Values of density and mean nearest-neighbour distance are given for 13 crystals of four elements. They were obtained from PET-OMAD-S calculations run in UPET. The column of mean atomic mass is obtained directly from the composition.

| crystal | density (g/cm³) | mean atomic mass (u) | mean nearest-neighbour distance (Å) |
|---|---|---|---|
| AlIn3AsP3 (P1) | 4.54 | 67.4 | 2.45 |
| Cd2Sn2AsP3 (Cm) | 5.06 | 78.8 | 2.52 |
| Be3HgSe2S2 (Pmm2) | 5.21 | 56.2 | 2.20 |
| NaY2CuS4 (Cmcm) | 3.90 | 49.1 | 2.53 |
| BaSn2PbO6 (P4/mmm) | 8.17 | 67.8 | 2.21 |
| LuAlSnC2 (P-4m2) | 6.73 | 68.9 | 2.32 |
| SrNb2PbO6 (P4/mmm) | 7.30 | 57.7 | 2.18 |
| LaIn2BO6 (R32) | 6.17 | 47.5 | 1.83 |
| Ba2TiPbO6 (Amm2) | 7.16 | 62.6 | 2.12 |
| Cd4Te2SeS (Pm) | 5.61 | 102.0 | 2.63 |
| Ca2YInTe5 (P2_1) | 5.48 | 102.4 | 2.95 |
| ZrNbWC3 (P3m1) | 9.96 | 67.3 | 2.22 |
| Rb2NbBiO6 (Fm-3m) | 6.75 | 56.9 | 2.19 |

Extremes of mean nearest-neighbour distance: maximum 2.95 Å (Ca2YInTe5), minimum 1.83 Å (LaIn2BO6). A higher mean atomic mass mostly goes with a larger mean nearest-neighbour distance in these crystals. Counter to this, BaSn2PbO6 combines a higher mean atomic mass than NaY2CuS4 (67.8 u against 49.1 u) with a smaller mean nearest-neighbour distance (2.21 Å against 2.53 Å).